**Point defects in crystals that contain germanium and their density of states near the Fermi level and defect formation energy**

The table lists the density of states near the Fermi level and defect formation energy of 16 point defects in crystals that contain germanium. All values were calculated with r2SCAN in the unnamed code.

\begin{tabular}{lrrrr}
\hline
crystal & crystal structure & defect & DOS within 0.4 eV of the Fermi level (states/eV per atom) & defect formation energy (eV) \\
\hline
Ge2Sn3C & P3m1 & Ge-on-C antisite, cell of 24 atoms & 0.12 & -2.66 \\
VWSi2Ge2 & Amm2 & V-on-W antisite, cell of 36 atoms & 0.34 & -0.39 \\
Si2Ge7Sn & R3m & Ge-on-Sn antisite, cell of 40 atoms & 0.03 & -0.38 \\
Ge2Sn & P3m1 & Ge-on-Sn antisite (site 2 of 2), cell of 24 atoms & 0.06 & -0.07 \\
SiGe2C & P3m1 & Ge vacancy (next to 1 C), cell of 31 atoms & 0.13 & 0.24 \\
Pt2SiGe & Pm & Ge-on-Si antisite (site 4 of 4), cell of 32 atoms & 0.25 & 0.45 \\
Si2Ge3Sn & P3m1 & Sn-on-Ge antisite (next to 1 Si and 3 Sn), cell of 24 atoms & 0.08 & 0.75 \\
SiGeSn2 & P3m1 & Sn vacancy (next to 1 Ge and 3 Sn), cell of 31 atoms & 0.25 & 1.11 \\
SiGe2Pb & P3m1 & Pb vacancy (next to 4 Ge), cell of 31 atoms & 0.26 & 1.15 \\
Sc4Co7Ge6 & Im-3m & Sc-on-Co antisite (6-fold site), cell of 34 atoms & 0.61 & 1.18 \\
Pt4Si3Ge & Pm & H interstitial, cell of 33 atoms & 0.25 & 1.43 \\
SiGeSn & P3m1 & Ge vacancy (next to 4 Sn), cell of 23 atoms & 0.24 & 1.75 \\
SiGe2Sn & Pm & Sn vacancy (site 1 of 3), cell of 23 atoms & 0.20 & 2.48 \\
PdGe & Pnma & B interstitial, cell of 33 atoms & 0.31 & 2.72 \\
Si5Ge5Pb2 & P3m1 & Ge vacancy (site 5 of 5), cell of 35 atoms & 0.17 & 2.76 \\
Si8Ge5Sn & R3m & Ge interstitial, cell of 43 atoms & 0.12 & 3.30 \\
\hline
\end{tabular}

The defect formation energy does not follow the density of states near the Fermi level in any clear way. Neither rises nor falls with the other. The defect energies use the pure elements as the source and sink of atoms. The defects themselves are neutral.